Using VASP 6.6.1 and optB88-vdW, we calculated the effective hole mass and minimum direct gap for 12 crystals of four elements, and the table shows the results. The structures themselves were not relaxed in these calculations. That step had been done earlier with PBEsol.

\begin{tabular}{lrrr}
\hline
crystal & structure & hole mass (mₑ) & minimum direct gap (eV) \\
\hline
Li4SiCS6 & C2 & 0.99 & 1.57 \\
Ge5Te2Se2S & Cm & 0.09 & 0.37 \\
LaNbPb2O6 & Fm-3m & 0.56 & 1.61 \\
TaNbAs2O8 & Pm & 2.12 & 2.07 \\
ScInSi2O7 & C2 & 2.27 & 3.66 \\
Ga2InBiO6 & R3 & 1.84 & 2.58 \\
Mg2Cd2SO3 & P4/mmm & 0.58 & 1.64 \\
NaInPI & R3m & 0.33 & 1.17 \\
Ga2Tl2Te3Se & Fmm2 & 0.37 & 0.34 \\
Ti2SnPbO6 & P4/mmm & 0.41 & 1.30 \\
ZrSnPb2O6 & I4/m & 0.87 & 2.52 \\
BaZrB2O6 & R-3 & 3.01 & 4.43 \\
\hline
\end{tabular}

Of all the crystals here, BaZrB2O6 has the largest effective hole mass (3.01 mₑ) and Ge5Te2Se2S the smallest (0.09 mₑ). There is a clear tendency here for a larger minimum direct gap to come with a larger effective hole mass. Compare Mg2Cd2SO3 with Li4SiCS6. Mg2Cd2SO3 has a larger minimum direct gap, 1.64 eV against 1.57 eV, and still its effective hole mass, at 0.58 mₑ, is smaller than that of Li4SiCS6, at 0.99 mₑ.

These calculations say nothing about whether each crystal can be made in practice. Some of them exist only on paper.